Elastic constant C11, elastic constant C33 and Poisson's ratio: values for crystals that contain tin

Listed here are 18 crystals that contain tin with their elastic constant C11, elastic constant C33 and Poisson's ratio. The values were calculated with PET-MAD-S 1.6, using UPET 0.3.1.

```
crystal       structure  C11 (GPa)  C33 (GPa)  Poisson's ratio
Tl2SnAs2S6          P-3         76       31.6             0.29
Si2SnC             P31m        207      236.1             0.24
CdSnBi2           I-42d         49       50.4             0.33
Cs2GeSnI6        P4/mmm         38       38.5             0.26
Si3Ge4Sn2C          R3m        103      164.4             0.31
AgAuPd2Sn          P3m1        137      186.0             0.42
Si11Sn             P3m1        150      186.9             0.25
In3Au7Sn2Bi3       P3m1         75       64.1             0.47
PtSnO2             R-3m        157      327.7             0.41
GeSn6Pb9            R3m         59       61.4             0.33
LaSnPb2          P4/mmm         59       53.4             0.34
AgAuSn              R3m         79      136.2             0.40
CdSnSeS          P4/mmm        100      105.2             0.30
MoSn3S8            R-3m         69      103.8             0.25
GeSnTeSe         P4/mmm         86      114.0             0.25
GeSnS2             R-3m         97       84.9             0.26
HfGe2SnO8           I-4        415      281.4             0.33
Si5Ge6Sn3           R3m        114      130.0             0.27
```

No crystal in the table exceeds the Poisson's ratio of In3Au7Sn2Bi3, which is 0.47, and none falls below that of Si2SnC, which is 0.24. No consistent connection between the Poisson's ratio and the elastic constant C11 can be seen among these crystals.